Listed are 9 crystals of space group Cc that contain nitrogen together with their mean nearest-neighbour distance and lattice parameter c. The values were calculated in SevenNet with SevenNet-0+D3(BJ). No calculation enters the mean atomic mass, which is determined by the formula of each crystal.

| crystal | mean atomic mass (u) | mean nearest-neighbour distance (Å) | c (Å) |
|---|---|---|---|
| TiSiN2O | 23.99 | 1.7116 | 5.0684 |
| HfSiN2O | 50.12 | 1.7246 | 5.3600 |
| ZrSiN2O | 32.66 | 1.7357 | 5.3712 |
| SiSnN2O | 38.16 | 1.7416 | 5.2399 |
| Si2GeN4 | 26.40 | 1.7515 | 5.6789 |
| HfSi2N4 | 41.53 | 1.7622 | 5.6822 |
| AlGaSbN3 | 43.41 | 1.9077 | 5.1216 |
| ScAlGaN3 | 30.61 | 1.9323 | 5.1148 |
| AlGaInN3 | 42.26 | 1.9467 | 5.2745 |

The values of the mean atomic mass and of the lattice parameter c appear largely unrelated in the present selection. For TiSiN2O 5.0684 Å, ZrSiN2O 5.3712 Å, HfSiN2O 5.3600 Å, which differ only by one element moving down a group of the periodic table, the lattice parameter c changes direction along the series. Such calculations leave open whether all of these crystals are accessible in practice. Some of them exist only as theoretical structures.